# Calculated shear modulus, elastic constant C11 and bulk modulus of crystals that contain tantalum

Calculations with r2SCAN in the unnamed code provided the shear modulus, elastic constant C11 and bulk modulus of 15 crystals that contain tantalum, which are listed in the table below.

| crystal | structure | shear modulus (GPa) | C11 (GPa) | bulk modulus (GPa) |
|---|---|---|---|---|
| Rb2KTa2NbO9 | P3m1 | 33 | 249.2 | 128.79 |
| TaNb2 | I4/mmm | 43 | 268.1 | 184.86 |
| TiTaAlRu | P4mm | 63 | 324.1 | 158.91 |
| Rb2TaNbO6 | P4/mmm | 133 | 417.2 | 197.97 |
| TaRhRu2 | P4/mmm | 147 | 418.7 | 295.05 |
| Ta4SiC3 | P6_3/mmc | 152 | 433.2 | 281.10 |
| TaAl2Ru3 | P4/mmm | 128 | 442.0 | 236.76 |
| Ta2WN3 | P-6 | 147 | 493.0 | 329.69 |
| Ta2VN3 | P-6 | 180 | 527.4 | 298.63 |
| Zr2TaNbN4 | P-6m2 | 171 | 552.8 | 297.30 |
| TaBO4 | I4_1/amd | 172 | 599.9 | 299.43 |
| TaO | Pm-3m | 179 | 605.8 | 282.89 |
| Ta2NbC3 | I4/mmm | 237 | 639.0 | 329.15 |
| Ta3VN4 | P-6m2 | 255 | 664.8 | 350.99 |
| TaC | rock salt | 231 | 745.5 | 340.53 |

Crystals with a higher shear modulus tend to have a higher elastic constant C11 as well. The trend does not hold for TaRhRu2 and TaAl2Ru3. Although the shear modulus of TaRhRu2 is higher, at 147 GPa compared with 128 GPa, its elastic constant C11 is lower: 418.7 GPa against 442.0 GPa. A mean shear modulus of 207 GPa is found for the 3 crystals that contain carbon, compared with 138 GPa for the rest.